# Results for volume per atom and band gap of crystals that contain lead

For 8 crystals that contain lead, the volume per atom and band gap were calculated with SCAN in GPAW 26.7.0, and the results are collected in the following table. The column of mean atomic masses is derived from the formulae and does not depend on the calculations.

```
crystal    structure  volume per atom (Å³)  mean atomic mass (u)  band gap (eV)
Li3Pb          Fm-3m                  18.4                 57.00            0.0
PbTiO3          P4mm                  13.1                 60.61            2.1
SiPb           I-4m2                  23.7                117.64            0.0
CaPb          P4/mmm                  29.3                123.64            0.0
Ru4SiPb3          R3                  17.4                131.75            0.0
PbSe       rock salt                  29.1                143.09            0.5
CaPb3     Cu3Au type                  29.1                165.42            0.0
SrPb3     Cu3Au type                  30.7                177.30            0.0
```

The values of the volume per atom extend from 13.1 Å³, obtained for PbTiO3, up to 30.7 Å³, obtained for SrPb3. Crystals with a higher mean atomic mass tend to have a larger volume per atom as well. Comparison of Ru4SiPb3 with SiPb shows a departure from this pattern. The mean atomic mass of Ru4SiPb3 is higher (131.75 u compared with 117.64 u), whereas its volume per atom is smaller (17.4 Å³ compared with 23.7 Å³).